For 11 crystals of three elements, the volume per atom and density were calculated with r2SCAN+rVV10 using the unnamed code, and the results are collected in the table. No calculation was needed for the mean atomic mass, which followed from the formula.

```
crystal,structure,volume per atom (Å³),mean atomic mass (u),density (g/cm³)
CaAgI3,cubic perovskite,37.2,105.7,4.719
NaHgBr3,cubic perovskite,33.2,92.7,4.638
GeSb2Te4,I422,32.4,118.1,6.054
Nb2SnAs4,P-42m,25.5,86.3,5.612
ZrSn2O4,I-4,21.5,56.1,4.328
Be2Sb3P,Cm,21.0,69.0,5.466
SiGeS4,Cmmm,18.5,38.2,3.427
AgHgF3,cubic perovskite,17.4,73.1,6.963
PdSb2N4,I4/mmm,15.6,58.0,6.160
CsAsH4,P4/mmm,13.6,35.3,4.326
Au2SiO3,P-3m1,12.9,78.3,10.098
```

A higher mean atomic mass tended to go with a larger volume per atom in this set. Against this tendency, Au2SiO3 had a higher mean atomic mass than ZrSn2O4 (78.3 u against 56.1 u) but a volume per atom that was smaller (12.9 Å³ against 21.5 Å³). The largest volume per atom in the table was found for CaAgI3 (37.2 Å³), the smallest volume per atom for Au2SiO3 (12.9 Å³).